Worked example: band gaps of crystals that contain bromine

For this exercise we calculated the band gaps of 15 crystals that contain bromine with HSEsol, using VASP 6.6.1, and collected the results in the table. Each crystal structure was first relaxed with PBE+D3(BJ), and the calculations started from these geometries. Mind that the mean atomic mass was not calculated in the same sense as the other columns: it is fixed by the chemical formula.

```
crystal,structure,band gap (eV),mean atomic mass (u)
CdHgBr2Cl2,Pm,2.884,90.6
Nb3Br8,R-3m,0.161,83.5
HfTiAs2Br2,Pm,1.586,89.3
SnPbBr6,R3,2.410,100.7
Bi2I5Br,Cm,2.811,141.5
GaCuBr4,C2/m,1.599,75.5
HfBrN,R-3m,2.718,90.8
CdHgBr4,P-4m2,2.722,105.4
NaBiAsBr,R3m,1.160,96.7
InCuBr4,C2/m,1.687,83.0
InAuBr4,C2/m,1.482,105.2
CuSbBr2F2,Pmn2_1,2.013,63.9
AgSbBr2F2,Pmn2_1,3.048,71.2
CaCdBr4,C2/m,4.145,78.7
Zn2PBr,R3m,0.684,60.4
```

Of the crystals in the table, CaCdBr4 has the largest band gap, 4.145 eV, and Nb3Br8 has the smallest, 0.161 eV. We looked for a link between the band gap and the mean atomic mass in this table and found none that is clear. Split the table into the 3 crystals that contain cadmium and the rest. The mean band gap is 3.250 eV in the first group and 1.780 eV in the second.